**Calculated band gap and volume per atom of crystals that contain hydrogen**

Below are 6 crystals that contain hydrogen. Their band gap and volume per atom come from calculations with PW91 in ABINIT 10.8.3.

```
crystal	band gap (eV)	volume per atom (Å³)
NaH (rock salt)	3.8	14.305
Na3LiH4 (Pm-3m)	3.6	12.956
NaLiH2 (P4/mmm)	3.8	11.516
NaLi3H4 (Pm-3m)	3.5	9.926
ZrH2 (I4/mmm)	0.0	9.220
LiH (rock salt)	3.1	8.084
```

In most cases, a larger band gap goes with a larger volume per atom. There may be exceptions. NaLiH2 does not fit the trend when compared with Na3LiH4. It has the larger band gap of the two (3.8 eV and 3.6 eV). However, its volume per atom is smaller (11.516 Å³ and 12.956 Å³).